This entry collects the surface energy, mean nearest-neighbour distance and work function of 9 films with (001) faces. All values come from PBEsol calculations run in VASP 6.6.1.

```
crystal	crystal structure	film	surface energy (J/m²)	mean nearest-neighbour distance (Å)	work function (eV)
Li2AgSn2(001)	I4_1/amd	9.9 Å	1.089	2.725	3.97
W3Si4Ge2(001)	C2/m	9.0 Å	2.906	2.539	4.20
VNi2(001)	Immm	15.0 Å	3.032	2.473	4.98
NbPS(001)	Immm	6.0 Å	1.569	2.420	5.01
Mg4Sb2O(001)	I4/mmm	7.2 Å	0.549	2.419	4.20
FeCo4(001)	C2/m	10.5 Å	2.919	2.381	4.66
NiAs2(001)	C2/c	7.9 Å	1.113	2.328	4.83
Ni3Se4(001)	C2/m	5.3 Å	0.846	2.208	5.17
NiP2(001)	C2/c	7.3 Å	1.780	2.172	5.10
```

The surface energy ranges from 0.549 J/m² for Mg4Sb2O(001) to 3.032 J/m² for VNi2(001). Plotted against each other, the surface energy and the mean nearest-neighbour distance of these crystals scatter without a clear trend.